# Table of minimum direct gap and mean nearest-neighbour distance for crystals of space group Pnma

The table lists minimum direct gap and mean nearest-neighbour distance for 7 crystals of space group Pnma, calculated with LAK in VASP. The mean atomic mass is taken from the formula, not computed.

| crystal | minimum direct gap (eV) | mean atomic mass (u) | mean nearest-neighbour distance (Å) |
|---|---|---|---|
| Li2HClO | 5.6 | 13 | 1.6327 |
| Li2HIO | 4.9 | 32 | 1.7059 |
| BaO2 | 4.1 | 56 | 1.8361 |
| CsSrBr3 | 5.1 | 92 | 3.1604 |
| CsSnBr3 | 3.1 | 98 | 3.0537 |
| CsBaBr3 | 4.9 | 102 | 3.3096 |
| CsPbBr3 | 3.5 | 116 | 3.1389 |

Sorting by mean nearest-neighbour distance roughly sorts by mean atomic mass as well, with higher mean atomic masses mostly among crystals of larger mean nearest-neighbour distance. The tendency fails for CsSrBr3 compared with CsSnBr3. Its mean nearest-neighbour distance is larger (3.1604 Å against 3.0537 Å), but its mean atomic mass is lower (92 u against 98 u). The largest mean nearest-neighbour distance belongs to CsBaBr3, at 3.3096 Å, and the smallest mean nearest-neighbour distance to Li2HClO, at 1.6327 Å.